The table holds calculated minimum direct gap, ionisation energy and electron affinity for 8 single layers. All runs used HSE06 in VASP. The geometries come from an earlier relaxation with PBE.

| crystal | minimum direct gap (eV) | ionisation energy (eV) | electron affinity (eV) |
|---|---|---|---|
| BiSbTeSe2 | 1.655 | 6.0 | 4.7 |
| Ge2SeS | 1.951 | 5.0 | 3.1 |
| GaP | 3.075 | 5.8 | 3.6 |
| ZnHgBr4 | 3.187 | 7.6 | 4.4 |
| As4Se3S3 | 3.080 | 5.8 | 4.7 |
| SnS2 | 2.639 | 7.4 | 5.1 |
| BiSbTe3 | 1.431 | 5.6 | 4.4 |
| PtTe2 | 1.429 | 5.1 | 4.0 |

The ionisation energy is highest for ZnHgBr4 and lowest for Ge2SeS, at 7.6 eV and 5.0 eV respectively. On the whole, the electron affinity follows the ionisation energy: a higher ionisation energy mostly comes with a larger electron affinity. I note an exception in ZnHgBr4 and BiSbTeSe2. The ionisation energy is 7.6 eV for ZnHgBr4 and 6.0 eV for BiSbTeSe2, and the electron affinity is 4.4 eV and 4.7 eV, so the electron affinity of ZnHgBr4 is smaller.